Mean nearest-neighbour distance and bulk modulus of crystals of three elements

The table lists 13 crystals of three elements with their mean nearest-neighbour distance and bulk modulus. We calculate all values with PBEsol in VASP 6.6.1.

| crystal | structure | mean nearest-neighbour distance (Å) | bulk modulus (GPa) |
|---|---|---|---|
| Na3AsSe4 | I-43m | 2.59 | 23.0 |
| Al2CdTe4 | I-4 | 2.66 | 30.1 |
| Hg5Te2Se3 | R3m | 2.69 | 46.7 |
| Mg3SbAs | C2/m | 2.72 | 49.1 |
| BaMgSi3 | I-4m2 | 2.78 | 55.0 |
| HgZnTe2 | P4/mmm | 2.92 | 62.2 |
| MgTiS3 | R-3 | 2.40 | 79.1 |
| Sc3ZnC | Pm-3m | 2.42 | 99.4 |
| Pt4TeS3 | I-42m | 2.35 | 127.8 |
| ZrPdSn | half-Heusler | 2.73 | 132.4 |
| VGa3O7 | R3m | 1.80 | 141.6 |
| ZrFe2Si2 | I4/mmm | 2.36 | 198.3 |
| AlIrMo2 | P4/mmm | 2.74 | 244.6 |

The bulk modulus of AlIrMo2 is 244.6 GPa. This is the highest value here. The lowest value belongs to Na3AsSe4, at 23.0 GPa. The mean nearest-neighbour distance neither rises nor falls in any clear way with the bulk modulus here.